For 12 crystals that contain scandium we calculated the density and band gap with PBE, running VASP 6.6.1, and the results are summarised below. The mean atomic mass column is derived from the formula and is not a result of the runs.

| crystal | density (g/cm³) | band gap (eV) | mean atomic mass (u) |
|---|---|---|---|
| Y2Sc3InSb6 (Cm) | 5.752 | 0.00 | 96.5 |
| Sr2ScSbO6 (I4/m) | 5.412 | 3.44 | 43.8 |
| Sc3GaN4 (Cm) | 4.111 | 1.35 | 32.6 |
| LiScAl6 (Fm-3m) | 2.622 | 0.00 | 26.7 |
| ScGa2BAs4 (Pm) | 4.606 | 0.17 | 61.9 |
| Sc2Pb (P6_3/mmc) | 6.922 | 0.00 | 99.0 |
| Sc2GeTe4 (R-3m) | 4.930 | 0.00 | 96.1 |
| Lu2ScTl9 (P-3m1) | 11.654 | 0.00 | 186.2 |
| LaSc2 (cubic Laves) | 4.142 | 0.00 | 76.3 |
| ScAlIn2N4 (Cmmm) | 6.316 | 0.81 | 44.7 |
| ScFe2CuS4 (P4/mmm) | 4.480 | 0.00 | 43.6 |
| CeSc2PbO6 (R32) | 6.533 | 0.85 | 53.3 |

Lu2ScTl9 has the highest density in the table (11.654 g/cm³), and LiScAl6 the lowest density (2.622 g/cm³). On the whole, the density is higher where the mean atomic mass is higher.

The tendency does not hold for LaSc2 against Sr2ScSbO6: the mean atomic mass is higher for LaSc2 (76.3 u against 43.8 u), whereas its density is lower (4.142 g/cm³ against 5.412 g/cm³). With a volume per atom of 30.6 Å³ against 13.4 Å³ for Sr2ScSbO6, LaSc2 ends up less dense even though its atoms are heavier.